Density of states near the Fermi level and work function in films that contain hafnium

This table covers 8 films that contain hafnium. It gives their density of states near the Fermi level and work function, calculated with revPBE. The program was SIESTA. The crystal structures were relaxed beforehand with a different method, PBEsol.

| crystal | crystal structure | film | DOS within 0.2 eV of the Fermi level (states/eV per atom) | work function (eV) |
|---|---|---|---|---|
| ZrHfTiN3(010) | Imm2 | 8.9 Å | 0.45 | 1.9 |
| HfTa2O6(100) | I4/mmm | 5.3 Å | 0.61 | 2.6 |
| Hf6Al2CN(110) | C2/m | 6.3 Å | 0.89 | 2.8 |
| Hf3TiN2(010) | Amm2 | 7.5 Å | 0.86 | 2.9 |
| ZrHfN2(11-20) | P-6m2 | 6.3 Å | 0.56 | 3.1 |
| HfMoN2(11-20) | P-6m2 | 7.3 Å | 0.55 | 3.5 |
| Hf2TiTaSi4(100) | – | 7 Å, Ta at the surface | 0.61 | 3.6 |
| HfWN2(11-20) | P-6m2 | 5.8 Å | 0.65 | 3.6 |

The highest density of states near the Fermi level belongs to Hf6Al2CN(110), at 0.89 states/eV per atom. The lowest density of states near the Fermi level belongs to ZrHfTiN3(010), at 0.45 states/eV per atom. There is no clear link between the density of states near the Fermi level and the work function in these data.